Calculated maximum atomic spin moment, outward shift of the neighbours and defect formation energy of point defects in crystals that contain aluminium

Listed below are 10 point defects in crystals that contain aluminium with their maximum atomic spin moment, outward shift of the neighbours and defect formation energy, calculated in the unnamed code at the LDA level.

```
crystal          crystal structure                                      defect  max. spin moment of an atom (μB)  mean outward shift of neighbours (Å)  defect formation energy (eV)
AlP                    zinc blende                 P vacancy, cell of 53 atoms                             0.043                                  -0.2                          3.01
Al2AsP                         R3m                 P vacancy, cell of 51 atoms                             0.051                                  -0.2                          4.21
AlInO3                         R3c                Al vacancy, cell of 39 atoms                             0.283                                   0.2                         13.12
AlGaO3                         R3c                Al vacancy, cell of 39 atoms                             0.321                                   0.2                         13.07
Al3GaO6                         R3  Al vacancy (site 3 of 3), cell of 39 atoms                             0.330                                   0.2                         12.92
AlGa2InO6                       R3                In vacancy, cell of 39 atoms                             0.358                                   0.1                          8.72
MgAl2O4                     spinel                Mg vacancy, cell of 27 atoms                             0.365                                   0.1                          9.51
Al2GaInN4                      I-4                Ga vacancy, cell of 39 atoms                             0.404                                   0.3                          7.99
ScAlN2                        P3m1                Sc vacancy, cell of 35 atoms                             0.457                                   0.0                         10.72
Sc3Al3GaIn4BN12                 P3  In vacancy (site 3 of 4), cell of 23 atoms                             0.563                                   0.0                          6.66
```

The table shows no clear relation between the outward shift of the neighbours and the maximum atomic spin moment. All defects carry no charge. Their energies refer to exchange of atoms with the pure elements.